### Formation energy, mean nearest-neighbour distance and band gap of crystals that contain lanthanum

Below are formation energy, mean nearest-neighbour distance and band gap of 8 crystals that contain lanthanum. The values come from r2SCAN calculations run in VASP. Atomic masses were taken from the formulas. They are not calculation output.

```
crystal            formation energy (eV/atom)  mean atomic mass (u)  mean nearest-neighbour distance (Å)  band gap (eV)
La2InNi2 (P4/mbm)                     -0.4581                   102                                2.799            0.0
LaGe2 (P6/mmm)                        -0.7148                    95                                2.809            0.0
LaCu2Ge2 (I4/mmm)                     -0.6088                    82                                2.617            0.0
LaFe5 (P6/mmm)                         0.1143                    70                                2.581            0.0
La3LuO6 (Pm)                          -3.7451                    69                                2.314            4.2
La2ScBiO6 (Fm-3m)                     -2.7050                    63                                2.241            0.3
La4Si3O12 (R-3m)                      -3.3901                    44                                1.912            4.5
LaTiAl2O6 (Imm2)                      -3.3304                    34                                1.944            0.7
```

As a rule, the formation energy is lower in crystals whose band gap is larger. Compare La4Si3O12 and La3LuO6: band gap is 4.5 eV and 4.2 eV, formation energy is -3.3901 eV/atom and -3.7451 eV/atom. So La4Si3O12 has the larger band gap but the higher formation energy. Averaged over the 4 crystals that contain oxygen, band gap is 2.4 eV. Over the remaining crystals it is 0.0 eV.